# Results for the degree of spin polarisation near the Fermi level, density of states near the Fermi level and net spin moment per atom of crystals that contain palladium

The table lists the degree of spin polarisation near the Fermi level, density of states near the Fermi level and net spin moment per atom of 14 crystals that contain palladium, calculated with LDA in VASP. The crystal structures had been relaxed with PBEsol before these calculations.

```
crystal      structure  degree of spin polarisation (%)  DOS within 0.2 eV of the Fermi level (states/eV per atom)  net moment per atom (μB)
Mn2Ni3Pd3         P4mm                             4.04                                                      1.134                       1.1
MnCo3Pd2Pt2       Pmmm                            11.21                                                      1.667                       0.9
Mn2PdSe2S         P3m1                            12.13                                                      0.508                       1.3
NiPd3             C2/c                            51.66                                                      1.765                       0.4
Fe2CoNi4Pd        Pmmm                            56.33                                                      0.789                       1.3
FePd         NiAs type                            61.14                                                      0.795                       1.5
Fe2Ni4PdPt        Pmmm                            61.23                                                      0.949                       1.1
Fe2CoPd2          I4mm                            61.59                                                      0.878                       1.6
Co3Pd            P-6m2                            64.37                                                      1.026                       1.3
FePd              R-3m                            64.97                                                      0.865                       1.6
FeNi3Pd2          P4mm                            66.08                                                      1.433                       0.9
Fe4Co3Pd         Im-3m                            74.71                                                      1.218                       2.0
Ni6PdPt           Pmm2                            75.57                                                      1.874                       0.6
Ni7Pd             C2/m                            77.75                                                      1.708                       0.6
```

In general, a larger net spin moment per atom went together with a lower density of states near the Fermi level, although not in every case. The tendency did not hold for Fe4Co3Pd compared with Mn2PdSe2S: with a larger net spin moment per atom (2.0 μB against 1.3 μB), Fe4Co3Pd had a higher density of states near the Fermi level, 1.218 states/eV per atom against 0.508 states/eV per atom. The trend was likewise not followed by Fe2CoPd2 relative to Fe2CoNi4Pd. The net spin moment per atom was 1.6 μB for Fe2CoPd2 and 1.3 μB for Fe2CoNi4Pd, while the density of states near the Fermi level was 0.878 states/eV per atom for Fe2CoPd2 and 0.789 states/eV per atom for Fe2CoNi4Pd, so a larger net spin moment per atom was paired with a density of states near the Fermi level that was higher.